# Bulk modulus, elastic constant C11 and formation energy of crystals that contain platinum, as calculated

Let's start with the table. It holds the bulk modulus, elastic constant C11 and formation energy of 11 crystals that contain platinum, all computed with SevenNet-l3i5 in SevenNet.

| crystal | structure | bulk modulus (GPa) | C11 (GPa) | formation energy (eV/atom) |
|---|---|---|---|---|
| Ni2Pt2SiGe | P3m1 | 158.66 | 254.5 | −0.441 |
| Al2Co2Pt | I4/mmm | 189.56 | 235.4 | −0.643 |
| MnNi6Pt | P4/mmm | 189.60 | 251.6 | −0.069 |
| MnPt3 | Cu3Au type | 217.72 | 293.2 | −0.364 |
| Cs4PtIrF12 | P-3m1 | 15.49 | 33.4 | −2.234 |
| Co2NiPt | P4/mmm | 226.11 | 292.3 | −0.089 |
| FeNi4Pt2 | R-3m | 248.28 | 372.4 | 0.064 |
| GaPt3 | Cu3Au type | 216.73 | 285.4 | −0.448 |
| FeNi2Pt | R-3m | 185.63 | 302.3 | 0.027 |
| NiPtSi | P6_3/mmc | 234.87 | 367.5 | −0.541 |
| ScPtSb | half-Heusler | 98.61 | 145.0 | −1.187 |

The formation energy is highest for FeNi4Pt2 (0.064 eV/atom) and lowest for Cs4PtIrF12 (−2.234 eV/atom). If you sort by elastic constant C11, the formation energy tends to climb along with it. It is a tendency, not a strict rule. Not every pair fits. For NiPtSi the elastic constant C11 is 367.5 GPa and for MnNi6Pt it is 251.6 GPa, so NiPtSi is ahead there. Its formation energy, however, is lower: −0.541 eV/atom for NiPtSi, −0.069 eV/atom for MnNi6Pt. The 6 crystals that contain nickel have a mean formation energy of −0.175 eV/atom. For the rest, the mean is −0.975 eV/atom.